**Calculated band gaps for crystals of space group R3m**

For 9 crystals of space group R3m we calculated the band gaps with LAK in VASP 6.6.1, and the table collects the results. These calculations use structures that were relaxed with a different method, r2SCAN. The mean atomic mass is not a calculated result. It follows directly from the formula.

| crystal | mean atomic mass (u) | band gap (eV) |
|---|---|---|
| YSc2Al2N5 | 30.28 | 0.765 |
| TiTaSiC | 67.23 | 0.000 |
| AlIn4Sb5 | 109.51 | 0.560 |
| ZrHf2N2 | 95.24 | 0.000 |
| AlInBi2 | 139.94 | 0.000 |
| Ga2In2AsP3 | 67.12 | 1.043 |
| AlBSbN | 43.39 | 0.000 |
| ZnAlSbTe | 85.43 | 1.860 |
| ZrHfPb2O6 | 78.01 | 3.707 |

The mean atomic mass and the band gap seem unrelated for these crystals, at least in any way the table makes clear.